We computed density, band gap and volume per atom with HSE06 in VASP for 17 crystals that contain selenium, and the table gives the results.

```
crystal                density (g/cm³)  band gap (eV)  volume per atom (Å³)
HgCdSe2 (P4/mmm)                   8.4            0.0                  23.3
HgSe (wurtzite)                    7.8            0.0                  29.6
Ba2HfSe4 (I4/mmm)                  5.9            1.2                  31.0
InAgTeSe (Cc)                      5.7            1.0                  31.1
InAgTeSe (I2_12_12_1)              5.7            1.0                  31.1
MgHgSe2 (I-42d)                    5.7            1.7                  27.8
NbCu3Se4 (I-42m)                   5.6            1.0                  22.2
Ga2TeSe (Ima2)                     5.5            0.5                  26.0
ZnCdSe2 (R3m)                      5.4            1.7                  26.0
Zn2AlAgSe4 (I-42m)                 5.1            2.2                  23.9
Ca2HfSe4 (I4/mmm)                  4.9            0.5                  27.8
Zn2Cd2SeS3 (R3m)                   4.7            2.2                  23.5
AlGaSe2 (I4/mcm)                   4.5            0.6                  23.7
ScCuSe2 (R-3m)                     4.4            2.0                  25.3
MnBeSe2 (P-4m2)                    4.3            2.0                  21.3
In6TeSe2S12 (I4/m)                 4.2            2.4                  25.9
SnSeS (Pc)                         4.0            2.7                  31.7
```

For most of these crystals, a larger band gap goes along with a lower density. The tendency does not hold for MgHgSe2 compared with Ca2HfSe4. Although the band gap of MgHgSe2 is larger, at 1.7 eV against 0.5 eV, its density of 5.7 g/cm³ is higher than the 4.9 g/cm³ of Ca2HfSe4. A mean density of 7.3 g/cm³ holds for the 3 crystals that contain mercury, while the rest average 5.0 g/cm³. For the density, the extremes are HgCdSe2 (8.4 g/cm³) and SnSeS (4.0 g/cm³).